## Defect formation energy, density of states near the Fermi level and outward shift of the neighbours of point defects in crystals that contain niobium

For 15 point defects in crystals that contain niobium we have calculated the defect formation energy, density of states near the Fermi level and outward shift of the neighbours with rev-vdW-DF2, and the runs were done in VASP. The results are tabulated below.

```
crystal    crystal structure                                                defect  defect formation energy (eV)  DOS within 0.4 eV of the Fermi level (states/eV per atom)  mean outward shift of neighbours (Å)
NbWTe4                 P-6m2      W-on-Te antisite (next to 3 W), cell of 24 atoms                         4.067                                                        0.6                                 -0.28
Nb2WMoSe8               Pmm2  Se vacancy (next to 2 Mo and 1 Nb), cell of 23 atoms                         2.877                                                        0.5                                 -0.11
NbWTe2Se2              P-6m2                           W vacancy, cell of 23 atoms                         2.138                                                        0.6                                 -0.08
NbW2MoS8                Pmm2             S vacancy (site 3 of 4), cell of 23 atoms                         2.893                                                        0.2                                 -0.05
NbWTe2S2               P-6m2                          Nb vacancy, cell of 23 atoms                         1.702                                                        0.4                                 -0.04
NbMoSe4                P-6m2           Se vacancy (next to 3 Mo), cell of 23 atoms                         3.288                                                        0.5                                 -0.03
NbSe2               P6_3/mmc                          Nb vacancy, cell of 23 atoms                         1.552                                                        0.6                                  0.01
NbWMo2Se8              P-6m2            Se vacancy (site 3 of 4), cell of 35 atoms                         3.091                                                        0.3                                  0.02
NbS2                P6_3/mmc                          Nb vacancy, cell of 23 atoms                         5.684                                                        0.6                                  0.03
NbWTeSe3                P3m1                          Nb vacancy, cell of 23 atoms                         4.236                                                        0.4                                  0.04
NbWS4                  P-6m2                           W vacancy, cell of 23 atoms                         6.077                                                        0.7                                  0.04
NbWSeS3                 P3m1                          Nb vacancy, cell of 23 atoms                         5.648                                                        0.3                                  0.05
NbW2SnS8               P-6m2                           W vacancy, cell of 35 atoms                         5.053                                                        0.3                                  0.07
NbFeSe4                P-6m2                   Nb-on-Fe antisite, cell of 24 atoms                        -1.887                                                        0.6                                  0.15
NbWSe4                 P-6m2           Se vacancy (next to 3 Nb), cell of 23 atoms                         2.424                                                        0.3                                  0.17
```

Outward shift of the neighbours runs from -0.28 Å for the W-on-Te antisite in NbWTe4 up to 0.17 Å for the Se vacancy in NbWSe4. No obvious pattern links the density of states near the Fermi level of these crystals to their outward shift of the neighbours. Splitting the table, the 4 crystals that contain tellurium average -0.09 Å in outward shift of the neighbours, and the rest average 0.03 Å.

All defects are taken as neutral. Defect energies refer to exchange of atoms with the pure elements.